## The minimum optical phonon frequency and elastic constant C33 of crystals that contain cobalt as calculated

Calculations with MACE-MPA-0 in MACE 0.3.16 supply the minimum optical phonon frequency and elastic constant C33 of 9 crystals that contain cobalt, and the table collects the results.

```
crystal      structure  min. optical phonon at Γ (cm⁻¹)  C33 (GPa)
MgCo4O5            R3m                               62        224
Co3NiSi3Ge          R3                              152        361
Co2PdSi6         P-3m1                               67        246
CoNi2Pt3Si3       P3m1                               33        162
Co3WSi3Ge           R3                              114        363
CoIr2Si6         P-3m1                               57        253
TiCo4Mo           R-3m                               63        278
TaCo3Ru3Mo        P4mm                              104        375
Co2Ni3Si10        R-3m                               63        284
```

The table suggests that the elastic constant C33 follows the minimum optical phonon frequency in the same direction, so that a higher minimum optical phonon frequency generally goes along with a higher elastic constant C33. A counterexample is provided by Co3NiSi3Ge, whose minimum optical phonon frequency of 152 cm⁻¹ is higher than the 104 cm⁻¹ of TaCo3Ru3Mo, while its elastic constant C33 (361 GPa) is nevertheless lower than the 375 GPa of TaCo3Ru3Mo. Of all the crystals in the table, Co3NiSi3Ge has the highest minimum optical phonon frequency, at 152 cm⁻¹, whereas CoNi2Pt3Si3 has the lowest minimum optical phonon frequency, at 33 cm⁻¹.